Crystals of two elements and their computed band gaps

Below are band gaps of 11 crystals of two elements. They come from PBEsol+SOC calculations run in Elk 10.4.9. Before these calculations, the structures had been relaxed with PBEsol. The mean atomic mass comes directly from the formula, not from the calculations.

| crystal | structure | band gap (eV) | mean atomic mass (u) |
|---|---|---|---|
| YBi | rock salt | 0.000 | 148.9 |
| CoSi2 | fluorite | 0.000 | 38.4 |
| ZnAu | CsCl type | 0.000 | 131.2 |
| NbMo | CsCl type | 0.000 | 94.4 |
| HfN | rock salt | 0.000 | 96.2 |
| CdTe | zinc blende | 0.360 | 120.0 |
| BeTe | zinc blende | 1.547 | 68.3 |
| BeSe | zinc blende | 2.331 | 44.0 |
| BeS | zinc blende | 2.881 | 20.5 |
| NaBr | rock salt | 3.910 | 51.4 |
| BeO | zinc blende | 6.682 | 12.5 |

Sorting by the band gap roughly sorts the crystals by the mean atomic mass in reverse. CdTe and CoSi2 go against the tendency. The band gap is larger for CdTe, at 0.360 eV against 0.000 eV. Its mean atomic mass is still higher, at 120.0 u against 38.4 u.

The band gap decreases steadily along BeO 6.682 eV, BeS 2.881 eV, BeSe 2.331 eV, BeTe 1.547 eV. Only one element changes, going down its group. Averaged over the 4 crystals that contain beryllium, the band gap is 3.360 eV. The remaining crystals give 0.610 eV.